Results for crystals of two elements: formation energies

Listed below are the formation energies of 11 crystals of two elements. The numbers come from calculations with PBE as the method and the unnamed code as the code. No calculation enters the mean atomic mass, which follows from the composition given by each formula.

```
crystal	structure	mean atomic mass (u)	formation energy (eV/atom)
Ta2Si	I4/mcm	129.99	-0.56
Hf2Si	I4/mcm	128.35	-0.74
Sr2Sb	I4/mmm	99.00	-0.87
AuAl2	fluorite	83.64	-0.43
BaO	zinc blende	76.66	-2.48
ScAg	CsCl type	76.41	-0.29
ScPd	CsCl type	75.69	-0.89
CoGa	CsCl type	64.33	-0.26
Na2Te	antifluorite	57.86	-0.94
SbO2	C2/c	51.25	-1.31
NiAl	CsCl type	42.84	-0.65
```

For this set of crystals, knowing the formation energy says little about the mean atomic mass.